This page collects 7 crystals with the half-Heusler structure together with their Fermi velocity, band gap and volume per atom, which we calculated with optB88-vdW using SIESTA.

```
crystal	mean Fermi velocity (×10⁵ m/s)	band gap (eV)	volume per atom (Å³)
LuZnSn	6.04	0.0	23.21
IrMoSi	3.65	0.0	16.88
TiNiSb	2.22	0.0	17.71
RuMoSi	3.49	0.0	16.49
CoMoSi	1.68	0.0	14.34
LuCdSn	5.86	0.0	27.06
LuHgSn	5.86	0.0	26.82
```

Crystals with a larger volume per atom mostly have a higher Fermi velocity as well, although the trend is not strict. LuCdSn and LuZnSn break the pattern: LuCdSn has the larger volume per atom of the two (27.06 Å³ versus 23.21 Å³), and still its Fermi velocity (5.86 ×10⁵ m/s) is lower than that of LuZnSn (6.04 ×10⁵ m/s). The largest volume per atom in the table belongs to LuCdSn (27.06 Å³), and the smallest to CoMoSi (14.34 Å³).